We calculated the work function and density of states near the Fermi level for 14 films with (100) faces, using PBEsol in GPAW, and collected the results in the table that follows. All crystal structures had been relaxed with PBE before these calculations were run.

```
crystal,crystal structure,film,work function (eV),DOS within 0.2 eV of the Fermi level (states/eV per atom)
HfW(100),Cmmm,11.7 Å,3.8,1.23
Li2Ag5(100),C2/m,9.6 Å,3.9,0.30
Al2Cd(100),I4/mmm,10.6 Å,4.1,0.39
Ge2Sn3(100),P4/mbm,8.0 Å,4.2,0.42
Ru4Si2GePb(100),–,"10 Å, Pb at the surface",4.2,0.85
TaW2MoSi8(100),–,"9 Å, Ta at the surface",4.2,0.52
TiMoSi2(100),Pmn2_1,7.9 Å,4.4,0.73
YCoIrSi2(100),I-4m2,9.9 Å,4.4,0.67
TaAl3(100),I4/mmm,7.7 Å,4.4,0.52
TiTaSi2Ge2(100),C2,4.3 Å,4.4,0.42
CoAuAs2S2(100),P2_1,11.8 Å,4.7,0.50
Cu6Pt(100),C2/m,12.9 Å,4.7,0.37
Cu2Pt(100),C2/m,11.9 Å,4.9,0.51
TaVSe4(100),Cmmm,8.7 Å,5.2,0.54
```

As far as this table goes, the work function and the density of states near the Fermi level have no clear connection. HfW(100) comes out with the highest density of states near the Fermi level in the table, 1.23 states/eV per atom, while Li2Ag5(100) has the lowest, 0.30 states/eV per atom.